I ran SCAN calculations in VASP for 10 crystals that contain arsenic, and the table gives the minimum direct gaps that came out of them. For the structures themselves I relied on a prior relaxation with PBE. The mean atomic mass is not a result of the calculations. It follows from the formula.

```
crystal               minimum direct gap (eV)  mean atomic mass (u)
Al4AsP3 (Cm)                            2.055                  34.5
Al3Ga2AsP4 (R3m)                        1.834                  41.9
LiBeAs (P4/nmm)                         1.660                  30.3
AlInAsP (Pmm2)                          1.259                  61.9
Al4SbAsP2 (Pmm2)                        1.240                  45.8
Al2Ga3As3P2 (R3m)                       1.174                  55.0
Ga7InAs3P5 (Cm)                         1.040                  61.4
Al2In3As4P (R3m)                        0.436                  72.9
Al2Ga3Sb2As3 (I-4m2)                    0.363                  73.1
BeSnAs2 (R3m)                           0.218                  69.4
```

A higher mean atomic mass usually goes with a smaller minimum direct gap here. Compare AlInAsP with Al2Ga3As3P2. Although AlInAsP has the higher mean atomic mass, 61.9 u against 55.0 u, its minimum direct gap of 1.259 eV is larger than that of Al2Ga3As3P2, 1.174 eV. Of all the crystals here, Al4AsP3 has the largest minimum direct gap (2.055 eV), while BeSnAs2 has the smallest (0.218 eV).